### Minimum direct gaps of crystals of three elements

Below are minimum direct gaps of 15 crystals of three elements, calculated with HISS using the unnamed plane-wave code. The calculations start from structures already relaxed with HSE06. Only the mean atomic mass is not calculated. It is fixed by the formula.

| crystal | structure | minimum direct gap (eV) | mean atomic mass (u) |
|---|---|---|---|
| Pb5Te3Se2 | R-3m | 1.0 | 157.7 |
| SnPb6Te7 | R-3m | 1.1 | 161.1 |
| Ga2GeTe | I-42d | 1.3 | 84.9 |
| Cd2SeS | I-42d | 2.2 | 84.0 |
| Sc2TeS2 | Immm | 2.6 | 56.3 |
| BiFeO3 | R3c | 4.3 | 62.6 |
| CuScO2 | R-3m | 4.4 | 35.1 |
| Sr2TiO4 | I4/mmm | 4.5 | 41.0 |
| ZrZnN2 | P3m1 | 4.6 | 46.2 |
| ScVO4 | I4_1/a | 4.8 | 26.6 |
| CaMoO4 | I4_1/a | 5.8 | 33.3 |
| SrZrO3 | Imma | 6.1 | 45.4 |
| ScNbO4 | I4_1/a | 6.2 | 33.6 |
| LuNbO4 | I4_1/a | 6.4 | 55.3 |
| SrTa2O6 | P-31m | 6.9 | 60.6 |

The largest minimum direct gap in the table belongs to SrTa2O6, at 6.9 eV, and the smallest to Pb5Te3Se2, at 1.0 eV. As a rule, the entries with a larger minimum direct gap are those with a lower mean atomic mass. The trend does not hold for SrTa2O6 and CuScO2. Although the minimum direct gap of SrTa2O6 is larger (6.9 eV versus 4.4 eV), its mean atomic mass is higher (60.6 u versus 35.1 u). LuNbO4 and ScVO4 are another exception. LuNbO4 has the larger minimum direct gap (6.4 eV against 4.8 eV), yet its mean atomic mass is higher, at 55.3 u compared with 26.6 u. Split by whether they contain tellurium, the crystals differ in mean minimum direct gap: 1.5 eV for those 4, 5.1 eV for the others.